## Crystals of three elements: densities of states near the Fermi level

What follows are the calculated densities of states near the Fermi level of 18 crystals of three elements. The method was LDA, and the program was FLEUR MaX-R8.1. The crystal structures were relaxed beforehand with PBE. The mean atomic mass is not a computed result. It follows directly from each formula.

```
crystal    structure  mean atomic mass (u)  DOS within 0.2 eV of the Fermi level (states/eV per atom)
Ti3InN4        Pm-3m                    39                                                       0.50
Zr2SiGe       P2_1/m                    71                                                       0.26
CoNiSi4       P4/mmm                    38                                                       0.19
HfMoC2          R-3m                    75                                                       0.33
TiTaRe2         P2/m                   150                                                       0.53
AlCoCu2         Cmmm                    53                                                       0.75
ScTi3N4        Pm-3m                    31                                                       0.39
In2Ni3Sb2       C2/m                    93                                                       0.50
Al2Ni3Ag3       Pmm2                    69                                                       0.55
GaMo2C      P6_3/mmc                    68                                                       0.58
CaAl2Ge2       P-3m1                    48                                                       0.12
Ni3Cu3Sn2       R-3m                    76                                                       0.46
Bi2TeO2       I4/mmm                   116                                                       0.06
CoPt2Si6        Immm                    69                                                       0.18
CuAgSn2         Pnnm                   102                                                       0.35
NiMoP          P-62m                    62                                                       0.75
Mg4As2S       P4/mmm                    40                                                       0.41
Ta2ZnSn         Pmmm                   136                                                       0.55
```

The mean atomic mass and the density of states near the Fermi level do not follow each other in any obvious way. A similar mean atomic mass does not guarantee a similar density of states near the Fermi level. GaMo2C and CoPt2Si6 show this, with mean atomic mass values of 68 u and 69 u but density of states near the Fermi level values of 0.58 states/eV per atom and 0.18 states/eV per atom. The mean density of states near the Fermi level comes to 0.21 states/eV per atom for the 3 crystals that contain silicon. It comes to 0.46 states/eV per atom for all the others.